**The isotopically pure lattice thermal conductivity at 300 K and mean nearest-neighbour distance of crystals that contain zinc**

The following table gives the isotopically pure lattice thermal conductivity at 300 K and mean nearest-neighbour distance of 11 crystals that contain zinc. Every value in it was calculated with PBEsol in the unnamed plane-wave code.

| crystal | structure | lattice thermal conductivity at 300 K, single isotopes (W/(m K)) | mean nearest-neighbour distance (Å) |
|---|---|---|---|
| ZnCd5Te6 | P3m1 | 4.1 | 2.76 |
| ZnCd5S6 | P3m1 | 8.5 | 2.47 |
| Zn5Te2Se2S | R3m | 8.9 | 2.45 |
| Mg2ZnCdS4 | P3m1 | 8.7 | 2.41 |
| CdZnS2 | P-4m2 | 16.0 | 2.38 |
| Zn2SeS | I-42d | 18.4 | 2.35 |
| Zn5Cd2S7 | R3m | 9.9 | 2.34 |
| Zn2InCuS4 | I-42m | 16.3 | 2.31 |
| Cu2ZnSnS4 | I-42m | 13.5 | 2.30 |
| Zn2GaCuS4 | I-42m | 20.0 | 2.29 |
| Zn3CdO4 | P-4m2 | 15.8 | 2.00 |

Of the crystals in the table, ZnCd5Te6 has the largest mean nearest-neighbour distance (2.76 Å) and Zn3CdO4 the smallest (2.00 Å). If I compare two crystals from the table, the one with the larger mean nearest-neighbour distance more often than not has the lower isotopically pure lattice thermal conductivity at 300 K. Not every pair fits. For Zn2SeS and Cu2ZnSnS4 the mean nearest-neighbour distance is 2.35 Å and 2.30 Å, the isotopically pure lattice thermal conductivity at 300 K 18.4 W/(m K) and 13.5 W/(m K), so Zn2SeS has the higher isotopically pure lattice thermal conductivity at 300 K in spite of its larger mean nearest-neighbour distance. CdZnS2 and Zn5Cd2S7 break the tendency too. I get a larger mean nearest-neighbour distance for CdZnS2 (2.38 Å, compared with 2.34 Å for Zn5Cd2S7), but the isotopically pure lattice thermal conductivity at 300 K of CdZnS2 is higher, at 16.0 W/(m K) compared with 9.9 W/(m K).